Crystals that contain carbon: transverse speed of sound, volume per atom and minimum optical phonon frequency

This table covers transverse speed of sound, volume per atom and minimum optical phonon frequency for 8 crystals that contain carbon. The numbers come from calculations. They were run in the unnamed code with r2SCAN.

```json
[
  {"crystal": "Ta3MoC2", "structure": "P3m1", "transverse speed of sound (km/s)": 3.268, "volume per atom (Å³)": 13.46, "min. optical phonon at Γ (cm⁻¹)": 74.33},
  {"crystal": "Si2Ge3C", "structure": "I-4m2", "transverse speed of sound (km/s)": 4.107, "volume per atom (Å³)": 18.00, "min. optical phonon at Γ (cm⁻¹)": 100.49},
  {"crystal": "Y2C", "structure": "R-3m", "transverse speed of sound (km/s)": 2.590, "volume per atom (Å³)": 23.16, "min. optical phonon at Γ (cm⁻¹)": 129.19},
  {"crystal": "HfTaNb2C4", "structure": "I-4m2", "transverse speed of sound (km/s)": 4.553, "volume per atom (Å³)": 11.48, "min. optical phonon at Γ (cm⁻¹)": 143.01},
  {"crystal": "CO2", "structure": "P4_12_12", "transverse speed of sound (km/s)": 6.769, "volume per atom (Å³)": 7.49, "min. optical phonon at Γ (cm⁻¹)": 164.96},
  {"crystal": "TiWC", "structure": "I-4m2", "transverse speed of sound (km/s)": 3.198, "volume per atom (Å³)": 12.85, "min. optical phonon at Γ (cm⁻¹)": 115.71},
  {"crystal": "GePb4C3", "structure": "P-43m", "transverse speed of sound (km/s)": 2.030, "volume per atom (Å³)": 21.75, "min. optical phonon at Γ (cm⁻¹)": 58.22},
  {"crystal": "Ta2NbCN2", "structure": "P-6m2", "transverse speed of sound (km/s)": 4.175, "volume per atom (Å³)": 11.01, "min. optical phonon at Γ (cm⁻¹)": 118.76}
]
```

The volume per atom tends to go against the transverse speed of sound. Crystals whose transverse speed of sound is higher mostly have a volume per atom that is smaller. An exception is Si2Ge3C compared with TiWC. Its transverse speed of sound is higher: 4.107 km/s versus 3.198 km/s. Its volume per atom is larger: 18.00 Å³ versus 12.85 Å³. Compare Si2Ge3C with Ta2NbCN2. The transverse speed of sound is almost equal, 4.107 km/s against 4.175 km/s. The volume per atom is not: 18.00 Å³ against 11.01 Å³.